Results for films that contain tin: ionisation energy and band gap

We calculated the ionisation energy and band gap of 11 films that contain tin with PBE+D3(BJ), using VASP. The values are collected below. Before these calculations, all structures had been relaxed with PBE.

| crystal | crystal structure | film | ionisation energy (eV) | band gap (eV) |
|---|---|---|---|---|
| GeSnO4(100) | P-42_1m | 4.7 Å | 8.35 | 2.4 |
| SnSiO4(110) | I4_1/amd | 9.3 Å | 7.87 | 1.7 |
| SnO2(100) | rutile | 7.2 Å | 7.98 | 1.6 |
| SiSn(100) | Pmma | 10.5 Å, H-capped | 4.52 | 0.8 |
| CdSnTe3(11-20) | R3m | 8.7 Å | 4.79 | 0.8 |
| ZnSnO3(100) | C2/m | 19.0 Å | 6.07 | 0.5 |
| SnSeS(110) | Imma | 13.5 Å | 5.83 | 0.5 |
| Ge5Sn5H4(110) | – | 11 Å, H-capped, H at the surface | 4.47 | 0.3 |
| Si2GeSn3(010) | Imm2 | 8.6 Å, H-capped | 4.25 | 0.2 |
| Ge2SnPb(11-20) | P3m1 | 8.9 Å | 4.41 | 0.2 |
| SnGeSiC(11-20) | P3m1 | 7.5 Å | 4.54 | 0.2 |

Across the table the ionisation energy ranges from 4.25 eV for Si2GeSn3(010) to 8.35 eV for GeSnO4(100). Sorting by ionisation energy roughly sorts by band gap too: a higher ionisation energy mostly goes with a larger band gap.

Compare ZnSnO3(100) and SiSn(100): the ionisation energy of ZnSnO3(100) is higher (6.07 eV against 4.52 eV), while its band gap of 0.5 eV is smaller than the 0.8 eV of SiSn(100). Averaged over the 4 crystals that contain oxygen, the ionisation energy is 7.57 eV. For the rest it is 4.69 eV.